The table lists the maximum zone-centre phonon frequency without LO shift and volume per atom of 12 crystals of space group I-42m, calculated with MACE-MPA-0 in MACE 0.3.16.

| crystal | max. phonon at Γ, no LO shift (cm⁻¹) | volume per atom (Å³) |
|---|---|---|
| Zr2TiSnO8 | 706.1 | 11.42 |
| KScNb2O6 | 641.9 | 12.53 |
| Au2HgSnSe4 | 176.7 | 28.94 |
| Ga4Sn3Pb | 143.8 | 24.55 |
| NaLaGe2O6 | 724.4 | 11.06 |
| MnAu2GeS4 | 294.0 | 21.62 |
| KHf2SbO6 | 749.3 | 13.63 |
| RbScTi2O6 | 748.7 | 11.55 |
| KScTi2O6 | 774.2 | 11.23 |
| SrLaNb2O6 | 593.0 | 13.39 |
| Cu2HgSiTe4 | 318.9 | 29.12 |
| RbYSn2O6 | 682.8 | 13.52 |

The volume per atom spans from 11.06 Å³ for NaLaGe2O6 to 29.12 Å³ for Cu2HgSiTe4. A higher maximum zone-centre phonon frequency without LO shift mostly goes with a smaller volume per atom.

KHf2SbO6 departs from this trend: its maximum zone-centre phonon frequency without LO shift of 749.3 cm⁻¹ exceeds the 706.1 cm⁻¹ of Zr2TiSnO8, yet its volume per atom of 13.63 Å³ is larger than the 11.42 Å³ of Zr2TiSnO8. A mean volume per atom of 12.29 Å³ is found for the 8 crystals that contain oxygen, against 26.06 Å³ for all others.